# Results for point defects in crystals that contain mercury: gap between filled and empty levels, defect formation energy and outward shift of the neighbours

For 9 point defects in crystals that contain mercury, the gap between filled and empty levels, defect formation energy and outward shift of the neighbours were calculated with PBE, using the unnamed plane-wave code, and are collected in the table below.

| crystal | crystal structure | defect | gap between filled and empty levels (eV) | defect formation energy (eV) | mean outward shift of neighbours (Å) |
|---|---|---|---|---|---|
| Cs2HgPdI6 | I4/mmm | Hg-on-Pd antisite, cell of 40 atoms | 0.41 | 0.273 | 0.237 |
| Hg2TeS | P-4m2 | Hg-on-Te antisite, −0.5% biaxial strain in the (001) plane, cell of 32 atoms | 0.02 | 1.014 | −0.071 |
| ZnHgS2 | Cm | Hg-on-Zn antisite (site 1 of 3), cell of 36 atoms | 0.41 | 1.372 | 0.178 |
| MgZn3Hg2S6 | Cm | S vacancy (site 5 of 6), cell of 23 atoms | 1.24 | 1.584 | −0.130 |
| HgS | P6_3mc | Hg vacancy (site 3 of 3), cell of 35 atoms | 0.00 | 2.100 | −0.093 |
| ZnHgSiSe4 | I-4 | Si vacancy, cell of 34 atoms | 1.15 | 2.585 | −0.517 |
| Cd4Hg2Se5S | Cm | Cd vacancy (site 1 of 4), cell of 35 atoms | 0.00 | 3.014 | −0.194 |
| CdHgSeS | P3m1 | Cd vacancy, cell of 35 atoms | 0.00 | 3.083 | −0.080 |
| AlInHgSe2S2 | C2 | In vacancy, cell of 34 atoms | 0.45 | 3.315 | −0.580 |

The largest outward shift of the neighbours belongs to the Hg-on-Pd antisite in Cs2HgPdI6, at 0.237 Å. The smallest outward shift of the neighbours belongs to the In vacancy in AlInHgSe2S2, at −0.580 Å. As a tendency, a larger outward shift of the neighbours goes with a lower defect formation energy. A few crystals may depart from it. Compare the Cd vacancy in CdHgSeS with the S vacancy in MgZn3Hg2S6: the outward shift of the neighbours is larger for the Cd vacancy in CdHgSeS (−0.080 Å) than for the S vacancy in MgZn3Hg2S6 (−0.130 Å), while the defect formation energy of the Cd vacancy in CdHgSeS (3.083 eV) is higher than that of the S vacancy in MgZn3Hg2S6 (1.584 eV). This is an exception to the tendency. Among the crystals, 4 contain selenium. Their mean outward shift of the neighbours is −0.343 Å, while the other crystals have a mean of 0.024 Å.

We consider neutral defects only, and the energies assume that atoms are exchanged with the pure elements.